Calculated density of states near the Fermi level, degree of spin polarisation near the Fermi level and maximum atomic spin moment of crystals that contain copper

Using PBE in VASP, we calculated the density of states near the Fermi level, degree of spin polarisation near the Fermi level and maximum atomic spin moment of 15 crystals that contain copper, and the results are collected in the table below. Mean atomic masses come straight from the formulae rather than from the calculations.

| crystal | structure | DOS within 0.2 eV of the Fermi level (states/eV per atom) | degree of spin polarisation (%) | mean atomic mass (u) | max. spin moment of an atom (μB) |
|---|---|---|---|---|---|
| Co3Cu | Cmmm | 1.19 | 72.9 | 60.09 | 1.7 |
| CoNi2Cu | F-43m | 1.11 | 69.0 | 59.97 | 1.7 |
| CoCuAgPt | Pmmm | 1.00 | 68.7 | 106.36 | 1.9 |
| Co2Cu | I4/mmm | 0.94 | 67.4 | 60.47 | 1.6 |
| AlCoNiCu | F-43m | 1.26 | 60.5 | 52.04 | 0.9 |
| Co3Cu2Pt2 | I4/mmm | 0.88 | 58.7 | 99.15 | 1.8 |
| Fe2CuAuSb2 | P-4m2 | 0.82 | 49.1 | 102.62 | 2.2 |
| FeCu2SnSe4 | I-42m | 0.41 | 46.4 | 77.19 | 3.1 |
| Co2Cu2Ag | R-3m | 0.57 | 46.4 | 70.57 | 1.7 |
| MnCu | R-3m | 1.04 | 31.4 | 59.24 | 2.6 |
| CuSn3O4 | P4/mmm | 0.33 | 29.8 | 60.46 | 0.4 |
| YCoCu | Imma | 0.91 | 29.2 | 70.46 | 0.8 |
| Cu2HgSnO4 | I-42m | 0.61 | 19.7 | 63.80 | 0.1 |
| ZnCu3O4 | Imm2 | 0.54 | 17.1 | 40.00 | 0.6 |
| GdGa2Cu | Cmmm | 0.59 | 7.8 | 90.06 | 6.8 |

- AlCoNiCu has the highest density of states near the Fermi level in the table, 1.26 states/eV per atom, and CuSn3O4 the lowest density of states near the Fermi level, 0.33 states/eV per atom.
- Where the density of states near the Fermi level is higher, the degree of spin polarisation near the Fermi level is usually higher as well.
- One pair that breaks the pattern is MnCu and Co3Cu2Pt2. Although MnCu has a higher density of states near the Fermi level (1.04 states/eV per atom, compared with 0.88 states/eV per atom for Co3Cu2Pt2), its degree of spin polarisation near the Fermi level is lower (31.4 %, compared with 58.7 %).
- The 3 crystals that contain tin have a mean density of states near the Fermi level of 0.45 states/eV per atom, against 0.90 states/eV per atom for the rest.